### A table of minimum direct gaps for crystals that contain bromine

Take 10 crystals that contain bromine. Their minimum direct gaps were worked out with HSEsol in the unnamed plane-wave code, and that is what the table shows. The starting point is a set of structures relaxed with PBE, a different method from the one behind these results. Keep in mind that the mean atomic mass is fixed by the formula and isn't calculated.

| crystal | mean atomic mass (u) | minimum direct gap (eV) |
|---|---|---|
| Ca2BiBr (P-6m2) | 92.3 | 0.345 |
| Mn2BiBr (P-6m2) | 99.7 | 0.530 |
| CuAg3Br4 (R-3m) | 88.3 | 1.553 |
| SrHgPBr (Pmm2) | 99.8 | 1.601 |
| CsPbBr3 (cubic perovskite) | 116.0 | 2.373 |
| Cs2SnBr6 (Fm-3m) | 96.0 | 2.441 |
| CsKPtBr3Cl3 (R3m) | 79.2 | 2.736 |
| CsCu2Br3 (Cmcm) | 83.3 | 3.247 |
| Na3CuBr4 (P-43m) | 56.5 | 3.385 |
| Na4LiBr5 (I4/mmm) | 49.8 | 5.119 |

Na4LiBr5 comes out with the largest minimum direct gap in the table, 5.119 eV, while Ca2BiBr has the smallest, 0.345 eV. Looking across the table, a higher mean atomic mass tends to come with a smaller minimum direct gap. Compare CsPbBr3 with Ca2BiBr. The mean atomic mass is higher for CsPbBr3 (116.0 u against 92.3 u), but the minimum direct gap of CsPbBr3 is larger (2.373 eV against 0.345 eV).